Values of elastic constant C12, longitudinal speed of sound and elastic constant C11 for 11 crystals of space group I4mm are given below. They were calculated with UPET at the PET-OMat-S level. The mean atomic mass is not a calculated result. It follows from the formula.

| crystal | C12 (GPa) | mean atomic mass (u) | longitudinal speed of sound (km/s) | C11 (GPa) |
|---|---|---|---|---|
| BaAl3Cu | 19.64 | 56.36 | 4.7 | 95 |
| MnCoNi | −54.34 | 57.52 | 5.2 | 265 |
| NbWMoSi6 | 140.19 | 60.13 | 7.4 | 325 |
| CoNiCu | 78.79 | 60.39 | 5.6 | 307 |
| GaFeMo | 116.32 | 73.84 | 5.8 | 288 |
| YNbPd | 46.56 | 96.08 | 4.4 | 147 |
| ScVHg | 61.91 | 98.83 | 4.0 | 139 |
| YInAg | 48.65 | 103.87 | 3.5 | 73 |
| Cu2AgAuSn2 | 57.48 | 111.56 | 3.4 | 101 |
| NiIrRu | 124.22 | 117.33 | 5.6 | 506 |
| CoIrRu | 63.74 | 117.41 | 5.6 | 505 |

Where the elastic constant C11 is higher, the longitudinal speed of sound is mostly higher too. An exception: ScVHg has a higher elastic constant C11 than BaAl3Cu (139 GPa against 95 GPa), yet its longitudinal speed of sound of 4.0 km/s is lower than the 4.7 km/s of BaAl3Cu.

NiIrRu is another exception. It has the higher elastic constant C11 (506 GPa against 325 GPa for NbWMoSi6), but its longitudinal speed of sound is lower: 5.6 km/s against 7.4 km/s. The longitudinal speed of sound ranges from 3.4 km/s for Cu2AgAuSn2 to 7.4 km/s for NbWMoSi6.